**Computed surface energy and mean nearest-neighbour distance of films with (110) faces**

The values in the table were obtained from MEAM calculations in LAMMPS 22 Jul 2025 and cover the surface energy and mean nearest-neighbour distance of 8 films with (110) faces.

```
crystal        crystal structure    film  surface energy (J/m²)  mean nearest-neighbour distance (Å)
Fe4Co(110)                  I4/m   9.0 Å                   2.44                                 2.46
FePd(110)                 P4/mmm  11.5 Å                   2.06                                 2.63
Ti3Pd5(110)               P4/mmm  11.7 Å                   2.01                                 2.67
Co3Pd2(110)               I4/mmm   3.7 Å                   2.01                                 2.42
Fe3CoNi2(110)               Pmmm   4.1 Å                   2.00                                 2.41
AlN(110)             zinc blende   7.8 Å                   1.80                                 1.87
Ni3Pd2(110)               I4/mmm   3.8 Å                   1.80                                 2.47
Al7Co(110)                  P2/m   7.2 Å                   0.79                                 2.61
```

Within this set, knowing the mean nearest-neighbour distance of a crystal said little about its surface energy.